The following table gives 9 films that contain aluminium together with their minimum direct gap and ionisation energy, as obtained from AM05 calculations run in SIESTA. Before these calculations, the structures had been relaxed with another method, PBEsol.

```
crystal             crystal structure    film  minimum direct gap (eV)  ionisation energy (eV)
AlInP2(11-20)                     R3m   4.0 Å                      2.2                   5.523
Ga3AlN4(11-20)                   P3m1   6.3 Å                      2.2                   5.775
AlGaIn3P5(010)                     Cm   6.0 Å                      0.8                   5.224
AlGa2In2As5(11-20)                R3m   8.3 Å                      1.4                   4.923
AlAs(10-10)                  wurtzite  10.4 Å                      1.7                   5.206
AlSb(10-10)                  wurtzite   3.8 Å                      2.1                   5.040
AlP(10-10)                   wurtzite  10.0 Å                      1.9                   5.482
TaAlO4(010)                      Pbcn  11.3 Å                      3.3                   6.900
Al2O3(11-20)                      R3m   4.5 Å                      3.1                   6.403
```

TaAlO4(010) stands out with the largest minimum direct gap in the table (3.3 eV), while the smallest minimum direct gap belongs to AlGaIn3P5(010) (0.8 eV). A higher ionisation energy and a larger minimum direct gap tend to go together in these crystals, even if not every crystal fits the pattern. AlGaIn3P5(010) and AlSb(10-10) are an example that does not fit. Although the ionisation energy of AlGaIn3P5(010) is higher (5.224 eV, versus 5.040 eV for AlSb(10-10)), its minimum direct gap is smaller (0.8 eV, versus 2.1 eV). Averaged over the 3 crystals that contain indium, the minimum direct gap is 1.5 eV. For the remaining crystals the average is 2.4 eV.